Computed density of states near the Fermi level, outward shift of the neighbours and defect formation energy for a set of point defects in crystals that contain lithium

Listed here are 9 point defects in crystals that contain lithium together with their density of states near the Fermi level, outward shift of the neighbours and defect formation energy, as calculated in VASP at the PBEsol level.

```
crystal     crystal structure                                        defect  DOS within 0.4 eV of the Fermi level (states/eV per atom)  mean outward shift of neighbours (Å)  defect formation energy (eV)
Li7Sn2                   Cmmm  Sn vacancy (next to 14 Li), cell of 35 atoms                                                      0.222                                  0.09                          0.81
LiAgIr2O6                  R3    Ir vacancy (site 1 of 2), cell of 39 atoms                                                      0.604                                  0.06                          1.87
Li2AlAuAs2                R3m           Au-on-Al antisite, cell of 24 atoms                                                      0.180                                  0.07                          0.14
LiIn                CsCl type           Li-on-In antisite, cell of 32 atoms                                                      0.312                                  0.00                         −0.48
LiB2C4                   Amm2            B-on-Li antisite, cell of 28 atoms                                                      0.117                                 −0.07                          1.76
Li3Cd                   Fm-3m           Li-on-Cd antisite, cell of 32 atoms                                                      0.436                                  0.04                          0.02
LiHg                CsCl type           Li-on-Hg antisite, cell of 32 atoms                                                      0.321                                  0.07                          1.29
Li3Sb              Cu3Au type    Li vacancy (site 1 of 2), cell of 31 atoms                                                      0.425                                 −0.03                          1.20
LiMgPt4                   P-6           Pt-on-Mg antisite, cell of 36 atoms                                                      0.634                                 −0.02                          1.79
```

No clear trend links the outward shift of the neighbours to the defect formation energy among these crystals.

The energies listed are for neutral defects, and the atoms removed or added are exchanged with the pure elements.